# Calculated formation energy, mean nearest-neighbour distance and net spin moment per atom of crystals that contain manganese

Calculations with the unnamed plane-wave code at the PBEsol level yielded the formation energy, mean nearest-neighbour distance and net spin moment per atom reported below for 16 crystals that contain manganese.

| crystal | formation energy (eV/atom) | mean nearest-neighbour distance (Å) | net moment per atom (μB) |
|---|---|---|---|
| MnNiSeS (R3m) | -0.32 | 2.35 | 0.00 |
| MnFeNi2 (Pmmm) | -0.04 | 2.46 | 0.00 |
| Mn2CrS3 (C2/m) | -0.61 | 2.36 | 0.11 |
| HfTi3Mn4 (Fmmm) | -0.21 | 2.57 | 0.34 |
| Na6MnO4 (P6_3mc) | -1.26 | 2.18 | 0.45 |
| ScMnNi2P2 (Pmc2_1) | -0.91 | 2.32 | 0.57 |
| NbMnO4 (P2/c) | -2.26 | 1.93 | 0.67 |
| NbMnSn2 (P2_1) | 0.02 | 2.71 | 0.67 |
| Mn3WAs2P2 (Pm) | -0.41 | 2.34 | 0.69 |
| MnCuO2 (I4_122) | -1.02 | 1.92 | 0.85 |
| MnNi2Ge (Heusler) | -0.23 | 2.48 | 0.95 |
| MnNi2Sn (Heusler) | -0.16 | 2.58 | 0.99 |
| Mn6GaSn (P-6m2) | 0.09 | 2.47 | 1.04 |
| MnFeCoNi6Pd3 (Pm) | -0.02 | 2.48 | 1.11 |
| Mn2GaCo4Ge (R-3m) | -0.26 | 2.43 | 1.13 |
| MnFe2Co8Pt (Pmm2) | 0.02 | 2.46 | 1.51 |

The mean nearest-neighbour distance is largest for NbMnSn2 (2.71 Å) and smallest for MnCuO2 (1.92 Å). Across the table, the formation energy generally follows the mean nearest-neighbour distance: where the mean nearest-neighbour distance is larger, the formation energy is usually higher too. This trend does not hold for every pair, however. Of HfTi3Mn4 and MnFe2Co8Pt, HfTi3Mn4 has the larger mean nearest-neighbour distance (2.57 Å against 2.46 Å), yet its formation energy (-0.21 eV/atom) is lower than that of MnFe2Co8Pt (0.02 eV/atom). With mean nearest-neighbour distances of 1.93 Å and 1.92 Å, NbMnO4 and MnCuO2 are nearly alike in this respect, whereas their formation energies, -2.26 eV/atom and -1.02 eV/atom, are clearly not.